### Band gaps, computed for crystals that contain selenium

The following table gives band gaps for 10 crystals that contain selenium, as calculated by VASP 6.6.1 at the SCAN level. The calculations use structures previously relaxed with PBEsol. The mean atomic mass listed for each crystal follows directly from its formula.

```
crystal	mean atomic mass (u)	band gap (eV)
Pb3TeSe2 (P-3m1)	151	0.60
PtSe (P4_2/m)	137	0.26
Pb4SeS3 (P4/mmm)	125	0.39
Cd4HgSe5 (Cm)	105	0.54
ScTlSe2 (R-3m)	102	0.72
ZrHfSnSe6 (P3m1)	96	0.00
TaNbSe5 (I4mm)	96	0.00
CdGeSn4Se3S3 (P2/m)	83	0.00
Mn2TeSe (P3m1)	79	0.21
ZrTiSe2S2 (Cmmm)	60	0.00
```

Crystals with a larger band gap tend to have a higher mean atomic mass. ScTlSe2 and PtSe do not follow this tendency. The band gap of ScTlSe2 is larger (0.72 eV vs. 0.26 eV), yet its mean atomic mass is lower than that of PtSe (102 u vs. 137 u). Likewise, Mn2TeSe (band gap 0.21 eV, mean atomic mass 79 u) and ZrHfSnSe6 (band gap 0.00 eV, mean atomic mass 96 u) do not follow the tendency: Mn2TeSe has the larger band gap, but its mean atomic mass is lower.